Minimum direct gap and electron affinity for a set of films with (001) faces

Using Quantum ESPRESSO with PBE, we calculated the minimum direct gap and electron affinity of 12 films with (001) faces. The results are tabulated here. Prior to these calculations, the geometries were relaxed using PBEsol.

| crystal | crystal structure | film | minimum direct gap (eV) | electron affinity (eV) |
|---|---|---|---|---|
| SnO2(001) | – | 8 Å, O at the surface | 0.762 | 6.47 |
| Sn3S2O4(001) | – | 8 Å, S at the surface | 0.865 | 5.71 |
| Si(001) | diamond | 13.6 Å, H-capped | 1.019 | 3.92 |
| Zr3Si3S4O8(001) | – | 8 Å, S at the surface | 1.632 | 4.69 |
| Ge(001) | diamond | 5.7 Å, H-capped | 1.835 | 3.28 |
| ZrO2(001) | rutile | 4.8 Å | 2.562 | 2.10 |
| BaH2(001) | Pnma | 3.9 Å | 2.573 | 1.26 |
| Sr4H7Cl(001) | – | 14 Å, Cl at the surface | 3.513 | 2.33 |
| MgO(001) | rock salt | 16.8 Å | 3.735 | 1.49 |
| TaAlO4(001) | C2/m | 12.3 Å | 4.037 | 2.90 |
| Al2SiO5(001) | Cmcm | 13.6 Å | 5.001 | 2.80 |
| LiCl(001) | rock salt | 7.7 Å | 5.921 | 1.19 |

Across the set, minimum direct gap spans 0.762 eV (SnO2(001)) to 5.921 eV (LiCl(001)). In general, minimum direct gap falls as electron affinity rises in this set. For Al2SiO5(001) and BaH2(001), the trend is reversed: 2.80 eV against 1.26 eV in electron affinity, but 5.001 eV against 2.573 eV in minimum direct gap, so the minimum direct gap of Al2SiO5(001) is larger.